Zirconium vacancies: defect formation energy and density of states near the Fermi level

For 11 zirconium vacancies, we calculated the defect formation energy and density of states near the Fermi level with PBEsol, using Quantum ESPRESSO, and collect the results here.

```
crystal    crystal structure                                              defect  defect formation energy (eV)  DOS within 0.4 eV of the Fermi level (states/eV per atom)
Zr3HfNbN5                 Cm          Zr vacancy (site 3 of 3), cell of 29 atoms                           3.0                                                       0.30
Zr2Hf2N3                 R3m          Zr vacancy (site 2 of 2), cell of 27 atoms                           4.1                                                       0.45
Zr6CN5                  P2/m          Zr vacancy (site 2 of 4), cell of 23 atoms                           4.3                                                       0.24
ZrNb2CN2              I4/mmm                        Zr vacancy, cell of 29 atoms                           4.4                                                       0.33
Zr2Hf2CN3              P-3m1                        Zr vacancy, cell of 31 atoms                           5.2                                                       0.26
ZrNbCN                  P3m1                        Zr vacancy, cell of 35 atoms                           5.3                                                       0.32
Zr2HfCN2                P3m1  Zr vacancy (next to 3 C and 3 N), cell of 23 atoms                           5.5                                                       0.18
ZrHfMo4                F-43m                        Zr vacancy, cell of 23 atoms                           5.8                                                       0.79
Zr3Hf2CN4                R3m          Zr vacancy (site 1 of 3), cell of 29 atoms                           5.9                                                       0.25
Zr4Al2CN               P-3m1          Zr vacancy (next to 3 C), cell of 31 atoms                           5.9                                                       0.52
ZrTa2C3                P-3m1                        Zr vacancy, cell of 23 atoms                           6.4                                                       0.26
```

The highest defect formation energy in the table belongs to the Zr vacancy in ZrTa2C3 (6.4 eV), the lowest to the Zr vacancy in Zr3HfNbN5 (3.0 eV). Comparing density of states near the Fermi level with defect formation energy across the table reveals no clear pattern. For the defect energies, atoms are exchanged with the pure elements, and every defect is neutral.